Computed with r2SCAN (VASP): band gap, mean nearest-neighbour distance, density and formation energy for 8 crystals of space group Imm2.

```
crystal      band gap (eV)  mean nearest-neighbour distance (Å)  density (g/cm³)  formation energy (eV/atom)
Al4Ag3AuO8           1.163                                 1.96             7.12                      -2.217
Zr2HfTiNbN5          0.000                                 2.20             8.46                      -1.805
ZrHf3N4              0.000                                 2.26            12.17                      -1.964
Si4Ge4SnC            0.000                                 2.31             4.42                       0.237
Hf3Si3P8             0.000                                 2.35             5.17                      -0.384
MgZn2Se3             2.299                                 2.47             4.55                      -1.044
Lu4Cu4Se7S           1.514                                 2.47             6.29                      -1.192
Ag3Sn                0.000                                 2.92             9.67                       0.059
```

The formation energy and the mean nearest-neighbour distance tend to move together: higher formation energy, larger mean nearest-neighbour distance. Si4Ge4SnC and MgZn2Se3 go against this: Si4Ge4SnC has the higher formation energy (0.237 eV/atom vs -1.044 eV/atom), yet its mean nearest-neighbour distance is smaller (2.31 Å vs 2.47 Å). The highest formation energy belongs to Si4Ge4SnC (0.237 eV/atom) and the lowest to Al4Ag3AuO8 (-2.217 eV/atom).